## Computed density, formation energy, minimum direct gap and volume per atom for a set of crystals of four elements

The table below gives the density, formation energy, minimum direct gap and volume per atom for 8 crystals of four elements. All values were obtained from PBE calculations carried out in CP2K.

| crystal | structure | density (g/cm³) | formation energy (eV/atom) | minimum direct gap (eV) | volume per atom (Å³) |
|---|---|---|---|---|---|
| LaSc2S4Br | P4/mmm | 3.052 | -1.92 | 0.61 | 29.720 |
| Cs2LiScCl6 | R-3m | 3.001 | -2.16 | 3.78 | 29.349 |
| Na6InAuS4 | R-3 | 3.095 | -0.76 | 1.14 | 25.845 |
| NaLaSeO | R3m | 4.706 | -2.09 | 2.04 | 22.660 |
| GaB2Sb2As | Imm2 | 5.614 | 0.19 | 1.26 | 20.203 |
| ScIn2Cu3O6 | C2/m | 5.527 | -1.50 | 1.15 | 14.052 |
| ScAl2InN4 | P-42m | 4.359 | -1.04 | 2.50 | 12.845 |
| NaLaTi2O6 | P4/mmm | 4.922 | -3.03 | 2.13 | 11.929 |

In general, the volume per atom decreases as the density increases, so that a higher density mostly goes with a smaller volume per atom. Comparing GaB2Sb2As and ScAl2InN4 shows a deviation from this behaviour, since GaB2Sb2As combines a higher density (5.614 g/cm³ against 4.359 g/cm³) with a volume per atom that is larger (20.203 Å³ against 12.845 Å³). The higher density of GaB2Sb2As despite its larger volume per atom follows from its heavier atoms: their mean mass is 68.3 u, against 33.7 u for ScAl2InN4. As density equals the mean atomic mass divided by the volume per atom, the larger mass outweighs the larger volume.